For 10 crystals that contain selenium we computed the band gaps with rev-vdW-DF2 in Quantum ESPRESSO 7.5, and the results are collected in the table. Before these calculations, the structures had already been relaxed with r2SCAN. The mean atomic mass in the table is not a result of the calculations but follows directly from the formula.

```
crystal           mean atomic mass (u)  band gap (eV)
Zn2SeS (Cm)                       60.4           1.49
Ge2SeS (R-3m)                     64.1           0.00
Cu4TeSe5 (I4/m)                   77.7           0.00
HfTi3Se8 (C2/m)                   79.5           0.00
Zn2Cd2TeSe3 (Cm)                  90.0           0.21
Ag4TeSe5 (I4/m)                   95.4           0.00
InTlSe2 (I4/mcm)                 119.3           0.66
CdPbSe2 (P6_3mc)                 119.4           1.03
Au4TeSe5 (I4/m)                  131.0           0.00
Pb2SeS (R-3m)                    131.4           0.39
```

Knowing the band gap of a crystal in this table tells you little about its mean atomic mass. Of the crystals in the table, 4 contain tellurium. Their mean band gap is 0.05 eV, while the others have a mean of 0.59 eV.